Calculated substitution energy, distance to the site's neighbours and change in volume per atom of point defects in crystals that contain boron

Below are calculated values for 8 point defects in crystals that contain boron. The table gives the substitution energy, distance to the site's neighbours and change in volume per atom, computed with PET-OMat-S in UPET.

```json
[
  {"crystal": "In4BSb3As2", "crystal structure": "R3m", "defect": "Sn-doped, cell of 30 atoms", "substitution energy (eV)": 0.15, "mean distance to neighbours (Å)": 2.8334, "change in volume (%)": 0.43},
  {"crystal": "LiGeB4", "crystal structure": "Pmmm", "defect": "In-doped, cell of 24 atoms", "substitution energy (eV)": 1.85, "mean distance to neighbours (Å)": 2.5953, "change in volume (%)": 6.32},
  {"crystal": "YMg2B6", "crystal structure": "Cmmm", "defect": "Lu-doped, cell of 36 atoms", "substitution energy (eV)": -0.37, "mean distance to neighbours (Å)": 2.5869, "change in volume (%)": -0.75},
  {"crystal": "MgFeB4", "crystal structure": "P6/mmm", "defect": "In-doped, cell of 24 atoms", "substitution energy (eV)": 2.50, "mean distance to neighbours (Å)": 2.5493, "change in volume (%)": 2.38},
  {"crystal": "Ga2InBP4", "crystal structure": "P3m1", "defect": "Sn-doped, cell of 32 atoms", "substitution energy (eV)": 0.21, "mean distance to neighbours (Å)": 2.4992, "change in volume (%)": 0.07},
  {"crystal": "FeCoB", "crystal structure": "Fmmm", "defect": "Mn-doped, cell of 36 atoms", "substitution energy (eV)": -0.01, "mean distance to neighbours (Å)": 2.4762, "change in volume (%)": 0.01},
  {"crystal": "GaBP2", "crystal structure": "P3m1", "defect": "Zn-doped, cell of 36 atoms", "substitution energy (eV)": 0.38, "mean distance to neighbours (Å)": 2.2802, "change in volume (%)": -0.61},
  {"crystal": "Mn2AlB2", "crystal structure": "Cmmm", "defect": "Ni-doped, cell of 25 atoms", "substitution energy (eV)": 0.88, "mean distance to neighbours (Å)": 2.1656, "change in volume (%)": 0.54}
]
```

In-doped MgFeB4 has the highest substitution energy in the table, 2.50 eV. Lu-doped YMg2B6 has the lowest, -0.37 eV. Crystals with a higher substitution energy mostly have a larger change in volume per atom as well. An exception to the trend: Zn-doped GaBP2 has a higher substitution energy than Sn-doped In4BSb3As2 (0.38 eV against 0.15 eV), but a smaller change in volume per atom (-0.61 % against 0.43 %).